We calculated distance to the site's neighbours, change in volume per atom and maximum gap near the Fermi level for 13 point defects in crystals that contain titanium with PBEsol, running the unnamed code. The values follow.

| crystal | crystal structure | defect | mean distance to neighbours (Å) | change in volume (%) | max. gap near the Fermi level (eV) |
|---|---|---|---|---|---|
| TiO2 | rutile | 6.25% La | 2.30 | 4.07 | 1.962 |
| HfTiO4 | P2_1 | 25% Nb | 2.06 | 1.66 | 2.711 |
| BaSr2Ti3O9 | P-3m1 | V-doped, cell of 30 atoms | 1.91 | −0.99 | 1.389 |
| HfTi3O8 | Amm2 | 12.5% F | 1.97 | −3.20 | 2.913 |
| Zr3TiO8 | P-43m | 3.12% N | 1.87 | 0.32 | 2.870 |
| PbTiO3 | P4mm | Zr-doped, cell of 40 atoms | 2.26 | 0.88 | 2.320 |
| TiZnO3 | R-3 | 12.5% Cd | 2.25 | 1.81 | 3.071 |
| ZrTi3O8 | P2 | P-doped, cell of 24 atoms | 2.20 | 5.16 | 0.874 |
| BaTiO3 | R3m | F-doped, cell of 35 atoms | 2.19 | −0.60 | 1.930 |
| TiSiC2 | R3m | Sb-doped, −1% biaxial strain in the (0001) plane, cell of 64 atoms | 2.09 | 0.76 | 1.176 |
| NaTi2BiO6 | R3 | 12.5% Nb | 1.99 | 0.59 | 2.527 |
| SrTiO3 | P4mm | 12.5% Fe, −0.8% biaxial strain in the (001) plane | 1.88 | −1.26 | 0.717 |
| TiSi2O6 | C222 | Ta-doped, cell of 36 atoms | 1.90 | 0.80 | 3.406 |

Change in volume per atom and distance to the site's neighbours tend to rise together in this table. An exception is Zr3TiO8 with 3.12% N. Its change in volume per atom, 0.32 %, is larger than that of HfTi3O8 with 12.5% F, −3.20 %, but its distance to the site's neighbours, 1.87 Å, is smaller than the 1.97 Å of HfTi3O8 with 12.5% F. The tendency likewise fails for Ta-doped TiSi2O6 against F-doped BaTiO3: a larger change in volume per atom (0.80 % against −0.60 %) goes with a smaller distance to the site's neighbours (1.90 Å against 2.19 Å). P-doped ZrTi3O8 has the largest change in volume per atom in the table, 5.16 %. The smallest belongs to HfTi3O8 with 12.5% F, with −3.20 %.